# Calculated lattice parameter a, elastic constant C11 and Debye temperature for crystals with the cubic perovskite structure

Here we compare lattice parameter a, elastic constant C11 and Debye temperature for 10 crystals with the cubic perovskite structure. The values come from calculations with PET-OMat-S, run in UPET 0.3.1.

| crystal | a (Å) | C11 (GPa) | elastic Debye temperature (K) |
|---|---|---|---|
| KMgF3 | 4.05 | 122.3 | 525.6 |
| NdNiO3 | 3.82 | 320.4 | 523.2 |
| SrHfO3 | 4.14 | 335.9 | 497.9 |
| KNiF3 | 4.07 | 137.9 | 447.4 |
| SrRuO3 | 3.97 | 237.9 | 446.3 |
| TaAgO3 | 4.00 | 400.1 | 438.9 |
| KCdF3 | 4.47 | 105.8 | 297.4 |
| CsCaCl3 | 5.47 | 50.9 | 224.5 |
| RbGeBr3 | 5.58 | 48.9 | 172.2 |
| CsPbCl3 | 5.73 | 49.0 | 153.4 |

Debye temperature spans from 153.4 K for CsPbCl3 to 525.6 K for KMgF3. So KMgF3 has the highest Debye temperature and CsPbCl3 the lowest Debye temperature. Debye temperature and lattice parameter a tend to move in opposite directions. Where the Debye temperature is higher, the lattice parameter a is mostly smaller. SrHfO3 goes against this. Its Debye temperature is higher than that of TaAgO3, 497.9 K against 438.9 K. Yet its lattice parameter a is larger: 4.14 Å against 4.00 Å. Group the crystals by whether they contain oxygen. There are 4 that do, with a mean Debye temperature of 476.6 K. The others have a mean of 303.4 K.